Here are surface energy, minimum direct gap, ionisation energy and electron affinity for 11 films that contain chlorine. All values come from PBE calculations run in CP2K.

| crystal | crystal structure | film | surface energy (J/m²) | minimum direct gap (eV) | ionisation energy (eV) | electron affinity (eV) |
|---|---|---|---|---|---|---|
| NaAgBrCl(11-20) | R3m | 8.3 Å | 0.246 | 2.446 | 5.7 | 3.295 |
| CuAgCl2(11-20) | P3m1 | 7.9 Å | -0.003 | 1.280 | 5.4 | 4.154 |
| NaLiCl2O8(010) | Amm2 | 3.4 Å | 0.128 | 5.224 | 7.4 | 2.139 |
| CsTlBrCl(110) | P4mm | 10.3 Å | 0.074 | 3.175 | 5.2 | 2.058 |
| K2NaCl3(11-20) | P-3m1 | 4.3 Å | 0.236 | 4.495 | 6.1 | 1.584 |
| BiSeCl(001) | Pnma | 15.6 Å | 0.082 | 1.703 | 6.1 | 4.488 |
| Ag3BrCl2(100) | Immm | 8.0 Å | 0.253 | 1.156 | 5.8 | 4.651 |
| AgCl(001) | rock salt | 8.4 Å | 0.133 | 2.390 | 5.6 | 4.487 |
| K2PdCl6(111) | Fm-3m | 17.2 Å | 0.072 | 1.236 | 6.9 | 5.630 |
| K2BrCl(11-20) | R-3m | 6.9 Å | 0.245 | 3.709 | 5.5 | 1.754 |
| Cs2BrCl(10-10) | R-3m | 5.9 Å | 0.179 | 3.892 | 5.3 | 1.390 |

Electron affinity and minimum direct gap tend to move in opposite directions here: where the electron affinity is larger, the minimum direct gap is mostly smaller. NaLiCl2O8(010) and K2BrCl(11-20) don't fit this. The electron affinity of NaLiCl2O8(010) is larger (2.139 eV vs. 1.754 eV), but its minimum direct gap of 5.224 eV is larger than the 3.709 eV of K2BrCl(11-20). If we group the 4 crystals that contain silver on their own, their electron affinity averages 4.147 eV. The others average 2.720 eV.